Volume per atom, effective hole mass, band gap and formation energy of crystals that contain fluorine

Listed below are volume per atom, effective hole mass, band gap and formation energy of 10 crystals that contain fluorine. Every value was calculated with PBEsol using GPAW.

\begin{tabular}{lrrrr}
\hline
crystal & volume per atom (Å³) & hole mass (mₑ) & band gap (eV) & formation energy (eV/atom) \\
\hline
NaF (rock salt) & 12.43 & 2.341 & 6.2 & -2.698 \\
Ca4H3F5 (P-43m) & 13.17 & 2.074 & 4.7 & -2.671 \\
Sr3ZnHF7 (Amm2) & 14.85 & 2.309 & 2.8 & -3.062 \\
KScF4 (I-4m2) & 16.19 & 3.762 & 6.0 & -3.449 \\
MnTl4SnF12 (R-3m) & 17.21 & 2.474 & 2.2 & -2.163 \\
Tl3SeO4F (I4/mcm) & 18.21 & 0.833 & 2.7 & -0.976 \\
RbClF2 (R-3m) & 18.99 & 2.688 & 3.5 & -1.720 \\
CsGaF4 (I-4m2) & 19.94 & 5.253 & 5.3 & -2.623 \\
K9Te3HF2 (P-3m1) & 28.73 & 0.820 & 2.8 & -1.377 \\
K9Te3H2F (P-3m1) & 29.10 & 0.895 & 3.0 & -1.040 \\
\hline
\end{tabular}

As a rule, a larger volume per atom goes with a higher formation energy in this table. Compare KScF4 with NaF: KScF4 has the larger volume per atom, 16.19 Å³ against 12.43 Å³, and still its formation energy (−3.449 eV/atom) is lower than that of NaF (−2.698 eV/atom). A mean volume per atom of 24.67 Å³ belongs to the 3 crystals that contain potassium. For the remaining crystals it is 16.40 Å³.

Keep in mind that PBEsol usually gives band gaps smaller than those measured.